This table lists the maximum atomic spin moment, volume per atom and formation energy of 12 crystals that contain palladium. The values were calculated with PBE in VASP. Unlike the other values, the mean atomic mass is not a result of the calculations. It is taken from the formula.

```
crystal,structure,max. spin moment of an atom (μB),volume per atom (Å³),formation energy (eV/atom),mean atomic mass (u)
EuPdPtAs2,P4/nmm,6.5,19.91,-0.786,120.66
CoNi3PdPt3,Pmm2,2.0,13.42,-0.059,115.83
Co2Ag3PdSn2,Pm,1.6,16.85,0.090,98.16
NiAg2Pd,Pmmm,0.4,15.42,0.133,95.21
MnFePd6,P4/mmm,3.9,14.86,-0.171,93.66
CoNiPd2,Cm,2.0,13.28,0.041,82.62
MnFePd2,Pmmm,3.8,14.47,-0.087,80.91
MnCoNi3Pd3,P-4m2,3.8,13.08,-0.054,76.15
MnCoNi3Pd3,P4mm,3.6,13.01,-0.032,76.15
CoNiPd,P3m1,1.9,12.59,0.071,74.68
Fe5Pd5B2,F-43m,2.8,12.44,-0.100,69.41
Sc2CrPdSi3,Pnma,2.8,16.34,-0.621,47.51
```

The table spans values of the maximum atomic spin moment from 0.4 μB to 6.5 μB. The top value is found for EuPdPtAs2. The bottom value is found for NiAg2Pd. Crystals with a larger maximum atomic spin moment tend to have a lower formation energy. This is a general trend and not a strict rule. The trend does not hold for MnFePd2 and Sc2CrPdSi3. MnFePd2 has a maximum atomic spin moment of 3.8 μB, while Sc2CrPdSi3 has 2.8 μB. However, MnFePd2 has a formation energy of -0.087 eV/atom, which is higher than the -0.621 eV/atom of Sc2CrPdSi3. PBE usually gives volumes slightly larger than measured. So the densities come out slightly too low.